In the table, 9 crystals that contain carbon are listed together with their band gaps, obtained from G0W0@PBEsol calculations performed in VASP. These calculations start from structures relaxed with a different method, PBEsol. No calculation is involved in the mean atomic mass, which is determined by the formula.

```
crystal  structure  band gap (eV)  mean atomic mass (u)
SiC       wurtzite           3.14                 20.05
TiSiC2       P-4m2           1.11                 24.99
Si5SnC6       P3m1           1.41                 27.60
Ge3C5        P-43m           1.85                 34.74
ZrSiC2      P6_3mc           1.14                 35.83
GeC       wurtzite           3.14                 42.32
SiSnC2       P-4m2           1.74                 42.70
SiSn3C4      P-43m           2.21                 54.03
SnC       wurtzite           1.57                 65.36
```

For GeC and SiSnC2, the mean atomic masses agree closely (42.32 u and 42.70 u), while the band gap is 3.14 eV for the first and 1.74 eV for the second. For the crystals listed here, the mean atomic mass and the band gap appear to be unrelated.